The table lists 7 point defects in crystals that contain hydrogen with their gap between filled and empty levels and maximum shift of a host atom. All values were calculated with PBEsol in Quantum ESPRESSO.

```
crystal   crystal structure                                                                        defect  gap between filled and empty levels (eV)  max. shift of a host atom (Å)
YHSe                  P-6m2                                                   Y vacancy, cell of 23 atoms                                       0.0                          0.055
RbH               rock salt                                             Cu interstitial, cell of 33 atoms                                       0.0                          0.878
NaHO                   Pbcm                                             Li interstitial, cell of 25 atoms                                       0.0                          1.415
KH                rock salt                                                   H vacancy, cell of 31 atoms                                       0.6                          0.093
CsRbH2                 Cmmm  Cs-on-Rb antisite, +1.2% biaxial strain in the (110) plane, cell of 32 atoms                                       2.3                          0.051
RbNaH2O2                 Pm                                     O vacancy (6-fold site), cell of 35 atoms                                       2.4                          1.087
CsKH2F4                I422   K-on-Cs antisite, −1.5% biaxial strain in the (001) plane, cell of 32 atoms                                       6.5                          0.177
```

Here the gap between filled and empty levels and the maximum shift of a host atom seem unrelated. Neither tracks the other in a clear way.